Sheets that contain selenium: mean nearest-neighbour distance, ionisation energy and energy above the bulk from calculation

Listed here are 9 sheets that contain selenium together with their mean nearest-neighbour distance, ionisation energy and energy above the bulk, which were obtained from PBE+D3 calculations in CP2K.

| crystal | form | mean nearest-neighbour distance (Å) | ionisation energy (eV) | energy above the bulk (J/m²) |
|---|---|---|---|---|
| Bi2Se2S | single layer | 2.899 | 6.151 | 0.371 |
| Sb2Se3 | 2 layers | 2.858 | 5.294 | 0.363 |
| BiSbTe2Se | 2 layers | 3.020 | 5.101 | 0.357 |
| InBiSe3 | single layer | 2.791 | 5.769 | 0.350 |
| SnSe2 | 3 layers | 2.756 | 6.026 | 0.334 |
| SnSeS | single layer | 2.667 | 6.434 | 0.315 |
| InSe | 2 layers | 2.676 | 5.625 | 0.300 |
| In2SeS | 2 layers | 2.611 | 5.736 | 0.298 |
| GaSe | single layer | 2.465 | 5.762 | 0.295 |

Crystals with a higher energy above the bulk tend to have a larger mean nearest-neighbour distance as well. An exception is Bi2Se2S: its energy above the bulk (0.371 J/m²) is higher than that of BiSbTe2Se (0.357 J/m²), yet its mean nearest-neighbour distance, 2.899 Å, is smaller than that of BiSbTe2Se (3.020 Å).